The table covers 10 sheets that contain selenium. Its columns give the electron affinity and band gap, as calculated with HSE06@PBE in GPAW 26.7.0. The crystal structures had been relaxed with PBE+D3(BJ) before these calculations.

| crystal | form | electron affinity (eV) | band gap (eV) |
|---|---|---|---|
| HfSn2SeS5 | single layer | 5.260 | 1.40 |
| Sb4Se3S3 | 3 layers | 4.840 | 0.48 |
| Hf3TeSe5 | single layer | 4.535 | 1.06 |
| HfPt2Se6 | 2 layers | 4.517 | 1.05 |
| Bi2SbAsTe5Se | single layer | 4.268 | 0.92 |
| ZnCd3Se4 | 2 layers | 4.215 | 2.20 |
| HgSnSe2 | single layer | 4.003 | 1.96 |
| GaSe | parallel, Se over a hollow | 3.660 | 2.20 |
| Ga3Se2S | single layer | 3.444 | 2.98 |
| WMo2Se4S2 | single layer | 3.338 | 2.18 |

The electron affinity ranges from 3.338 eV for WMo2Se4S2 to 5.260 eV for HfSn2SeS5. The electron affinity and the band gap tend to move in opposite directions. A larger electron affinity usually goes with a smaller band gap. HfSn2SeS5 goes against this tendency when set beside Bi2SbAsTe5Se. Its electron affinity is larger (5.260 eV against 4.268 eV). Its band gap is larger (1.40 eV against 0.92 eV).